### Computed values: outward shift of the neighbours and maximum shift of a host atom of nitrogen vacancies

Here we look at 18 nitrogen vacancies. For each one, the table gives the outward shift of the neighbours and maximum shift of a host atom as calculated with PET-MAD-S 1.6 using UPET.

| crystal | crystal structure | defect | mean outward shift of neighbours (Å) | max. shift of a host atom (Å) |
|---|---|---|---|---|
| B5As2N3 | R3m | N vacancy (site 3 of 3), cell of 39 atoms | −1.53 | 1.53 |
| Ga2PN | P3m1 | N vacancy, cell of 35 atoms | 0.03 | 0.54 |
| Sc3GaN4 | P4/mmm | N vacancy (next to 4 Ga and 2 Sc), cell of 31 atoms | 0.01 | 0.47 |
| Sc3InN4 | I4/mmm | N vacancy (next to 1 In and 5 Sc), cell of 39 atoms | 0.05 | 0.30 |
| AlGaInN3 | P3m1 | N vacancy (next to 1 Ga and 3 In), cell of 35 atoms | −0.05 | 0.29 |
| AlGa3In4N8 | P3m1 | N vacancy (site 4 of 8), cell of 47 atoms | −0.06 | 0.25 |
| Al4PN3 | Amm2 | N vacancy (site 1 of 2), cell of 31 atoms | 0.11 | 0.20 |
| NbMoN2 | P3m1 | N vacancy (site 1 of 4), cell of 31 atoms | −0.06 | 0.12 |
| TaRuN | P4/nmm | N vacancy, cell of 23 atoms | −0.05 | 0.10 |
| TiNbCN | I-4m2 | N vacancy (next to 2 Nb and 4 Ti), cell of 31 atoms | 0.05 | 0.08 |
| Hf4CN2 | Cmme | N vacancy (site 2 of 2), cell of 27 atoms | 0.04 | 0.07 |
| Ti8CN3 | P-4m2 | N vacancy (site 2 of 2), cell of 23 atoms | 0.02 | 0.05 |
| HfN | NiAs type | N vacancy, cell of 35 atoms | 0.01 | 0.05 |
| Zr2Hf2CN3 | Imm2 | N vacancy (site 1 of 3), cell of 31 atoms | 0.03 | 0.05 |
| TiNb7N8 | Pmm2 | N vacancy (site 1 of 4), cell of 31 atoms | −0.01 | 0.05 |
| NbN | NiAs type | N vacancy, cell of 35 atoms | −0.03 | 0.04 |
| TiN | rock salt | N vacancy, cell of 31 atoms | 0.03 | 0.03 |
| ZrHf5N6 | P2/m | N vacancy (site 4 of 4), cell of 23 atoms | 0.01 | 0.03 |

In this set of crystals, the outward shift of the neighbours does not tell us much about the maximum shift of a host atom. The two show no clear connection.